A table of lattice parameter a, shear modulus and density for crystals of the NiAs type

For this part of the report we calculated the lattice parameter a, shear modulus and density of 16 crystals of the NiAs type using PET-OMat-S in UPET, and the results are collected in the table.

| crystal | a (Å) | shear modulus (GPa) | density (g/cm³) |
|---|---|---|---|
| ZnCo | 2.6048 | 48.4 | 8.42 |
| CoAg | 2.7098 | 43.5 | 9.53 |
| MoC | 2.9161 | 219.6 | 8.54 |
| AlAg | 2.9458 | 27.4 | 6.64 |
| CrP | 3.0717 | 136.7 | 5.61 |
| ZrS | 3.3610 | 105.5 | 5.78 |
| HfSe | 3.4461 | 92.4 | 11.06 |
| NiGe | 3.6382 | 28.4 | 7.71 |
| ZrTe | 3.7307 | 60.8 | 7.55 |
| AuSi | 3.8736 | 8.6 | 10.13 |
| SiGe | 3.8954 | 14.4 | 4.54 |
| GaSb | 3.9629 | 8.0 | 6.50 |
| InAs | 3.9938 | 10.1 | 6.53 |
| IrPb | 4.2017 | 39.6 | 15.29 |
| MgTe | 4.2290 | 21.7 | 4.73 |
| InSb | 4.2961 | 5.9 | 6.63 |

When we compare the lattice parameter a with the shear modulus, we see that a larger lattice parameter a usually comes with a lower shear modulus. One case that goes against this is ZrTe compared with AlAg. With a lattice parameter a of 3.7307 Å against 2.9458 Å, ZrTe has the larger lattice parameter a, but its shear modulus of 60.8 GPa is higher than the 27.4 GPa of AlAg. If we only looked at the lattice parameter a, MoC and AlAg would seem alike (2.9161 Å and 2.9458 Å), but the shear modulus separates them clearly (219.6 GPa against 27.4 GPa).